The table below gives mean nearest-neighbour distance and density of states near the Fermi level for 8 crystals that contain vanadium. All values were obtained from PW91 calculations carried out in Quantum ESPRESSO 7.5.

```
crystal  structure  mean nearest-neighbour distance (Å)  DOS within 0.2 eV of the Fermi level (states/eV per atom)
TiVSi2        Pmmm                                 2.55                                                       0.72
V3Si         Pm-3n                                 2.42                                                       1.52
VSi2        I4/mmm                                 2.57                                                       0.42
TaVMo         P3m1                                 2.69                                                       1.08
VAl3        I4/mmm                                 2.66                                                       0.20
ZrVC2       P4/mmm                                 2.21                                                       0.50
Ti3VSi4       Pmmm                                 2.57                                                       0.64
Ta2VC3        Immm                                 2.17                                                       0.44
```

For these crystals, knowing the density of states near the Fermi level says little about the mean nearest-neighbour distance. Among these crystals, TaVMo has the largest mean nearest-neighbour distance, 2.69 Å, and Ta2VC3 the smallest, 2.17 Å.